For this exercise, the change in volume per atom and distance to the site's neighbours of 13 point defects in crystals that contain silicon were calculated with r2SCAN, using the unnamed plane-wave code, and collected in the table below.

```
crystal      crystal structure                      defect  change in volume (%)  mean distance to neighbours (Å)
ThSi2                 I4_1/amd                      10% La                   0.6                            3.188
Ta2SiGe                   Imm2  Bi-doped, cell of 32 atoms                   2.5                            2.979
HfTiSi2Ge2                F222                      25% Sc                   0.3                            2.800
Ti2SiGe                   Pmmm  Zn-doped, cell of 32 atoms                  -0.3                            2.780
TiSi2                     Fddd  In-doped, cell of 36 atoms                   2.3                            2.759
SiSn                      Pmma  Sb-doped, cell of 32 atoms                   0.2                            2.730
WSi2                    P6_222                     16.7% S                   2.6                            2.660
Si7Ge                       Cm                    1.59% Al                   0.4                            2.429
Si4GeSn                   P3m1   P-doped, cell of 24 atoms                  -0.5                            2.395
TaSiC2                    P3m1  As-doped, cell of 48 atoms                   2.6                            2.238
Mg2SiSnO6                   R3   B-doped, cell of 40 atoms                   1.3                            2.184
Si4Ge3Sn4C5                 Pm   N-doped, cell of 32 atoms                   0.2                            2.177
SiGeO4                      C2                    12.5% Al                   1.6                            1.732
```

Knowing the distance to the site's neighbours of a crystal in this set did not tell us much about its change in volume per atom. Taking only the 4 crystals that contain tin, we obtained a mean change in volume per atom of 0.3 %, compared with 1.4 % for all others. The crystals In-doped TiSi2 and Sb-doped SiSn had nearly the same distance to the site's neighbours, 2.759 Å and 2.730 Å, but clearly different changes in volume per atom, 2.3 % and 0.2 %.